# Calculated density, formation energy and volume per atom for crystals of space group Cm

I calculated the density, formation energy and volume per atom of 15 crystals of space group Cm with PBEsol, using VASP, and collected the results in the following table.

```
crystal       density (g/cm³)  formation energy (eV/atom)  volume per atom (Å³)
Al6PN5                   3.08                       -1.18                 11.80
Al5SbAs5P                3.91                       -0.27                 23.42
Zn5CdSe2S4               4.76                       -0.72                 21.08
Al2CdSnSb4               5.06                       -0.03                 31.68
In4B2As3P3               5.23                       -0.01                 21.15
YScN2                    5.27                       -1.93                 12.75
Ga5InSb6                 5.59                       -0.09                 29.53
La3Al2Ga2Cl              5.69                       -0.94                 23.55
HfTiO4                   6.12                       -3.35                 13.14
GeSn3TeSe3               6.14                       -0.33                 26.82
Mg2ZnCd2HgO6             6.28                       -1.50                 14.00
MgZn4HgO6                6.36                       -1.45                 12.67
BiSbTe2Se2               6.42                       -0.16                 32.07
CdHg2Se3                 7.22                       -0.32                 28.76
Ir4SiGe3                13.37                       -0.34                 15.75
```

In4B2As3P3 had the highest formation energy of all the crystals, -0.01 eV/atom, whereas the formation energy of HfTiO4 was the lowest, -3.35 eV/atom. Crystals with a higher formation energy tended to have a larger volume per atom as well. In4B2As3P3 and CdHg2Se3 went against this. With -0.01 eV/atom, In4B2As3P3 had a higher formation energy than CdHg2Se3, which had -0.32 eV/atom. Even so, the volume per atom of In4B2As3P3, 21.15 Å³, was smaller than that of CdHg2Se3, 28.76 Å³. The mean formation energy was -2.10 eV/atom for the 3 crystals that contain oxygen and -0.53 eV/atom for the remaining ones.